Listed here are the distance to the site's neighbours and change in volume per atom of 14 point defects in crystals that contain zirconium. All values were obtained from SevenNet-0 calculations run in SevenNet 0.13.0.

| crystal | crystal structure | defect | mean distance to neighbours (Å) | change in volume (%) |
|---|---|---|---|---|
| Zr2CN | R-3m | 14.3% B | 2.369 | 0.8 |
| ZrO2 | Ccce | N-doped, −3.6% biaxial strain in the (110) plane, cell of 24 atoms | 2.432 | 0.5 |
| Zr3TiO8 | I-42m | N-doped, cell of 24 atoms | 2.199 | 1.4 |
| ZrHf3O8 | P-4m2 | 16.7% Si | 1.686 | −3.1 |
| ZrCo2 | cubic Laves | 12.5% Hf | 2.889 | −0.2 |
| Ba2ZrHfO6 | P4/mmm | N-doped, cell of 30 atoms | 2.105 | 0.8 |
| Zr3Hf2N5 | C2/m | 6.67% C | 2.286 | 0.5 |
| ZrTi2Cr2N5 | R3m | Sn-doped, cell of 40 atoms | 2.178 | 2.1 |
| Zr3N4 | Fd-3m | 4.17% Al | 2.000 | −1.1 |
| ZrN | rock salt | 6.25% C | 2.298 | 0.5 |
| ZrHfGe2O8 | I-4 | P-doped, cell of 24 atoms | 1.781 | 9.1 |
| Zr2Fe2AsI | R3m | Ge-doped, cell of 24 atoms | 2.779 | 0.0 |
| ZrHfCN | P3m1 | Ti-doped, cell of 36 atoms | 2.276 | −0.9 |
| Zr2FeB2 | P4/mbm | 25% C | 1.545 | −1.0 |

The largest distance to the site's neighbours in the table is found for ZrCo2 with 12.5% Hf (2.889 Å), and the smallest distance to the site's neighbours for Zr2FeB2 with 25% C (1.545 Å). The values of change in volume per atom show no clear dependence on distance to the site's neighbours here.